**Formation energy, mean nearest-neighbour distance and density of states near the Fermi level for a set of crystals that contain rhenium**

Collected here are the formation energy, mean nearest-neighbour distance and density of states near the Fermi level of 6 crystals that contain rhenium, as obtained from HSE06 calculations in the unnamed plane-wave code. As for the mean atomic mass, it follows from the formula rather than from the calculations.

| crystal | structure | formation energy (eV/atom) | mean atomic mass (u) | mean nearest-neighbour distance (Å) | DOS within 0.2 eV of the Fermi level (states/eV per atom) |
|---|---|---|---|---|---|
| Re2SiGe | P2_1 | -0.12 | 118.3 | 2.41 | 0.5 |
| VRe | CsCl type | -0.54 | 118.6 | 2.61 | 0.3 |
| Re3Si | Pm-3n | 0.22 | 146.7 | 2.48 | 0.7 |
| Re3Ge | Pm-3n | 0.49 | 157.8 | 2.51 | 0.8 |
| Re3Sn | Pm-3n | 0.69 | 169.3 | 2.59 | 0.9 |
| Pt3Re | I4/mmm | -0.08 | 192.9 | 2.73 | 0.5 |

At one end of the range lies Pt3Re, with a mean nearest-neighbour distance of 2.73 Å. At the other lies Re2SiGe, with 2.41 Å. On the whole, a higher mean atomic mass goes with a larger mean nearest-neighbour distance in this table. Against this trend, Re3Ge has a higher mean atomic mass than VRe (157.8 u and 118.6 u), but a mean nearest-neighbour distance that is smaller, 2.51 Å as opposed to 2.61 Å. Each step of the series Re3Si 2.48 Å, Re3Ge 2.51 Å, Re3Sn 2.59 Å, in which one element is exchanged for the next heavier member of its group, brings a rise in mean nearest-neighbour distance.